We calculated the band gaps of 18 crystals of three elements. The method was LDA, and the runs were done in FLEUR. The geometries were fixed in advance. They had been relaxed with rev-vdW-DF2. The mean atomic mass is the exception among the columns. It follows from the formula alone.

| crystal | structure | mean atomic mass (u) | band gap (eV) |
|---|---|---|---|
| Ca3SnCl8 | P3m1 | 43.55 | 2.40 |
| SnPbBr4 | C2/m | 107.59 | 1.93 |
| SnPbI4 | R-3m | 138.92 | 1.77 |
| MgGeO2 | P4mm | 32.23 | 1.44 |
| CdSn3O4 | Cm | 66.57 | 0.83 |
| W2TeSe3 | P3m1 | 122.03 | 0.81 |
| WTeSe | P6_3mc | 130.14 | 0.77 |
| GeSnS2 | Pmn2_1 | 63.86 | 0.75 |
| W2Te3Se | P-6m2 | 138.24 | 0.48 |
| Pb2SeS | P4/nmm | 131.36 | 0.24 |
| CuSbH4 | Cmmm | 31.56 | 0.00 |
| MnFeSe2 | P-4m2 | 67.18 | 0.00 |
| WSnS4 | P-6m2 | 71.80 | 0.00 |
| TiReS4 | P-3m1 | 60.39 | 0.00 |
| VMoSe4 | P-6m2 | 77.13 | 0.00 |
| HfPdTe4 | P-3m1 | 132.55 | 0.00 |
| Pt3SeS5 | P3m1 | 91.61 | 0.00 |
| ZnCdO2 | P4/mmm | 52.45 | 0.00 |

Look at the 6 crystals that contain tin. On average their band gap is 1.28 eV. For the rest it is 0.31 eV. The band gap and the mean atomic mass do not track each other here. Knowing one tells you little about the other.